### Volume per atom, effective hole mass, minimum direct gap and effective electron mass across crystals of space group Cm

Below are volume per atom, effective hole mass, minimum direct gap and effective electron mass of 6 crystals of space group Cm. All values come from PBE calculations in GPAW.

| crystal | volume per atom (Å³) | hole mass (mₑ) | minimum direct gap (eV) | electron mass (mₑ) |
|---|---|---|---|---|
| Cd2TeSe | 32.65 | 0.2 | 0.425 | 0.05 |
| Zn3Te2S | 26.00 | 0.2 | 0.634 | 0.10 |
| Al3Ga3SbAs5 | 24.77 | 0.1 | 0.404 | 0.05 |
| Al3Ga4As7 | 23.82 | 0.1 | 0.797 | 0.05 |
| Al3GaB2As6 | 20.11 | 0.2 | 0.353 | 0.22 |
| TiSiN2O | 13.40 | 1.4 | 2.064 | 1.85 |

The volume per atom and the effective electron mass largely run against each other: a larger volume per atom usually comes with a smaller effective electron mass. Against this tendency, Zn3Te2S has a larger volume per atom than Al3Ga4As7 (26.00 Å³ against 23.82 Å³) and still a larger effective electron mass (0.10 mₑ against 0.05 mₑ). The largest volume per atom is found for Cd2TeSe and the smallest volume per atom for TiSiN2O, at 32.65 Å³ and 13.40 Å³.